# Outward shift of the neighbours and maximum shift of a host atom: values for niobium vacancies

Calculations with PBEsol in VASP supplied the outward shift of the neighbours and maximum shift of a host atom shown below for 12 niobium vacancies.

```
crystal,crystal structure,defect,mean outward shift of neighbours (Å),max. shift of a host atom (Å)
TaNbN2,P-3m1,"Nb vacancy, cell of 31 atoms",0.041,0.07
TaNbC,P3m1,"Nb vacancy, cell of 26 atoms",0.076,0.08
TaNb2P3,Cm,"Nb vacancy (site 2 of 4), cell of 35 atoms",-0.053,0.09
ZrHfNbN3,I4mm,"Nb vacancy, cell of 29 atoms",0.053,0.10
TaNb3N4,Pmm2,"Nb vacancy (site 3 of 3), cell of 31 atoms",0.072,0.10
NbSeS,–,"Nb vacancy, sheet, cell of 35 atoms",0.059,0.10
TiNbRu2,Heusler,"Nb vacancy, cell of 31 atoms",-0.005,0.11
Nb2N,P-31m,"Nb vacancy, cell of 26 atoms",0.039,0.12
HfNbO4,P-42_1m,"Nb vacancy, cell of 23 atoms",0.173,0.29
NbCo2,cubic Laves,"Nb vacancy, cell of 23 atoms",-0.053,0.31
Sr3TiNb2O9,P-3m1,"Nb vacancy, cell of 29 atoms",0.106,0.36
LaYNb2O8,C2,"Nb vacancy (site 1 of 2), cell of 23 atoms",-0.511,1.85
```

No consistent connection between the outward shift of the neighbours and the maximum shift of a host atom can be seen among these crystals. Splitting the table gives a mean maximum shift of a host atom of 0.83 Å for the 3 crystals that contain oxygen and of 0.12 Å for all others.